Crystals that contain tin: calculated volume per atom and Young's modulus

Calculations with r2SCAN+D3(BJ), carried out in the unnamed code, provide the volume per atom and Young's modulus of the 10 crystals that contain tin listed below.

| crystal | volume per atom (Å³) | Young's modulus (GPa) |
|---|---|---|
| BeCdSn2P4 (I-4) | 22.196 | 105.2 |
| SnTe2 (P4_2/nmc) | 36.622 | 25.2 |
| GeSnSe2S2 (Pm) | 22.965 | 55.2 |
| MoSiSn (P3_212) | 16.172 | 262.4 |
| TiSn2Se2S4 (C2/m) | 22.980 | 53.6 |
| SiGeSn2O8 (P2/m) | 10.190 | 329.9 |
| BeSnP2 (I-42d) | 19.562 | 137.0 |
| GeSnSe2S2 (P3m1) | 22.953 | 53.8 |
| TiSn2Te2S4 (C2/m) | 25.912 | 42.4 |
| PtSnS4 (P3m1) | 21.072 | 66.2 |

At 329.9 GPa, the Young's modulus of SiGeSn2O8 is the highest in this set. That of SnTe2, at 25.2 GPa, is the lowest. As a rule, though not without exceptions, the crystals with the larger volume per atom are those with the lower Young's modulus. This does not hold for BeCdSn2P4 and PtSnS4. The volume per atom is 22.196 Å³ for BeCdSn2P4 and 21.072 Å³ for PtSnS4, whereas the Young's modulus is 105.2 GPa for BeCdSn2P4 and 66.2 GPa for PtSnS4, so that the Young's modulus of BeCdSn2P4 is higher. For the 5 crystals in the table that contain sulfur, the mean Young's modulus amounts to 54.2 GPa. The remaining crystals average 171.9 GPa. Whether all of these crystals can be made is not shown by calculations of this kind. Several may exist only on paper.